### Young's modulus and volume per atom of crystals of 5 elements

Below are the Young's modulus and volume per atom of 14 crystals of 5 elements. The values come from PET-OMAD-S calculations done in UPET, not from measurement. Keep in mind that the mean atomic mass comes from the formula alone, not from the calculations.

| crystal | mean atomic mass (u) | Young's modulus (GPa) | volume per atom (Å³) |
|---|---|---|---|
| BaSrNbAlO6 (F-43m) | 44.1 | 255.28 | 12.15 |
| TiSn3Te3SeS4 (Cm) | 82.8 | 41.85 | 25.92 |
| TaNb3BiAsP2 (Pmm2) | 100.7 | 166.91 | 17.71 |
| Cu2HgPbSeS3 (Cm) | 88.8 | 50.69 | 22.37 |
| AlGaIn4Sb2P4 (Cm) | 77.0 | 74.16 | 26.24 |
| AlGaAg2Se2S2 (P-4) | 66.8 | 49.05 | 22.43 |
| Ti2WMoCN (Imm2) | 66.9 | 239.43 | 12.20 |
| ZnCuAgSnTe4 (Ama2) | 108.2 | 38.94 | 29.68 |
| Ti8VAlC3N3 (P3m1) | 33.7 | 233.82 | 11.29 |
| MgAl2In2CdS8 (Imm2) | 48.3 | 71.42 | 20.70 |
| Al3GaIn5Sb3As6 (P31m) | 85.5 | 67.09 | 27.75 |
| Ta2Nb2TeC2S (Pmn2_1) | 91.4 | 289.81 | 14.58 |
| TaV2WCN3 (P3m1) | 65.1 | 518.14 | 9.53 |
| AlIn4SbAsP3 (P1) | 77.6 | 72.92 | 26.31 |

The highest Young's modulus belongs to TaV2WCN3, at 518.14 GPa. The lowest belongs to ZnCuAgSnTe4, at 38.94 GPa. In most cases, the crystal with the higher Young's modulus has the smaller volume per atom. Compare AlGaIn4Sb2P4 and Cu2HgPbSeS3: AlGaIn4Sb2P4 has a higher Young's modulus, 74.16 GPa against 50.69 GPa, and still its volume per atom of 26.24 Å³ is larger than the 22.37 Å³ of Cu2HgPbSeS3. The mean Young's modulus is 320.30 GPa among the 4 crystals that contain carbon and 88.83 GPa among all others.